Results for crystals that contain barium: volume per atom, density and effective hole mass

Each of the 11 crystals that contain barium in the table was calculated with PBEsol in CP2K, and the columns give the resulting volume per atom, density and effective hole mass.

| crystal | structure | volume per atom (Å³) | density (g/cm³) | hole mass (mₑ) |
|---|---|---|---|---|
| Ba3ZnP2O | P4/mmm | 30.9 | 4.3 | 0.26 |
| BaS | rock salt | 32.8 | 4.3 | 0.53 |
| BaAlGeH | P3m1 | 21.5 | 4.6 | 0.53 |
| BaPtS3 | P6_3/mmc | 23.4 | 6.1 | 0.63 |
| Ba4CaO5 | I4/m | 20.1 | 5.5 | 0.91 |
| BaO | rock salt | 21.6 | 5.9 | 0.98 |
| BaSr2Sn3O9 | P-3m1 | 14.2 | 6.3 | 1.00 |
| BaMoS4 | I4_1/a | 28.0 | 3.6 | 1.12 |
| BaSr2Ti3O9 | P3m1 | 12.2 | 5.4 | 1.13 |
| Ba2VGaO6 | Fm-3m | 12.4 | 6.6 | 1.16 |
| BaCaSn2O6 | Amm2 | 14.2 | 6.0 | 1.46 |

The effective hole mass ranges from 0.26 mₑ for Ba3ZnP2O to 1.46 mₑ for BaCaSn2O6. Crystals with a larger effective hole mass mostly have a smaller volume per atom, though not without exception. BaMoS4 has a larger effective hole mass than BaAlGeH (1.12 mₑ against 0.53 mₑ), yet its volume per atom is larger: 28.0 Å³ against 21.5 Å³. The tendency also fails for BaCaSn2O6 relative to BaSr2Ti3O9: despite a larger effective hole mass (1.46 mₑ against 1.13 mₑ), BaCaSn2O6 shows a larger volume per atom, namely 14.2 Å³ against 12.2 Å³. Almost the same effective hole mass (1.12 mₑ for BaMoS4, 1.13 mₑ for BaSr2Ti3O9) goes with a clearly different volume per atom (28.0 Å³ against 12.2 Å³).